We computed the band gap and electron affinity of 13 films with (010) faces at the PBE level in CP2K, and the table gathers the values. Before the calculations reported here, each structure was relaxed with PBEsol.

\begin{tabular}{lrrrr}
\hline
crystal & crystal structure & film & band gap (eV) & electron affinity (eV) \\
\hline
LaYO3(010) & C2/m & 5.7 Å & 2.4 & 1.35 \\
LiYO2(010) & P2\_1/c & 12.2 Å & 3.1 & 1.51 \\
RbK5Cl6(010) & C2/m & 6.7 Å & 4.1 & 1.59 \\
LaY3O6(010) & Cm & 3.7 Å & 2.8 & 1.83 \\
Sc3InN4(010) & C2/m & 8.0 Å & 0.5 & 3.31 \\
Cd4Te2SeS(010) & Cm & 4.4 Å & 2.1 & 3.48 \\
Si3Ge(010) & Pmn2\_1 & 7.8 Å, H-capped & 1.3 & 3.50 \\
Al5InN6(010) & C2/m & 13.3 Å & 0.4 & 4.08 \\
NaBiS2(010) & Fdd2 & 11.6 Å & 0.9 & 4.12 \\
MgZnCdO3(010) & Cm & 6.6 Å & 1.5 & 4.20 \\
AlGa2AsP2(010) & Imm2 & 7.8 Å & 1.1 & 4.25 \\
CuAgS(010) & Cmcm & 13.5 Å & 0.3 & 4.52 \\
AlAuS3(010) & Cc & 16.9 Å & 0.4 & 5.65 \\
\hline
\end{tabular}

The electron affinity and the band gap largely run against each other here: a larger electron affinity usually comes with a smaller band gap. One exception is given by MgZnCdO3(010) and Sc3InN4(010): the electron affinity is larger for MgZnCdO3(010) (4.20 eV) than for Sc3InN4(010) (3.31 eV), while the band gap is larger for MgZnCdO3(010) (1.5 eV) than for Sc3InN4(010) (0.5 eV).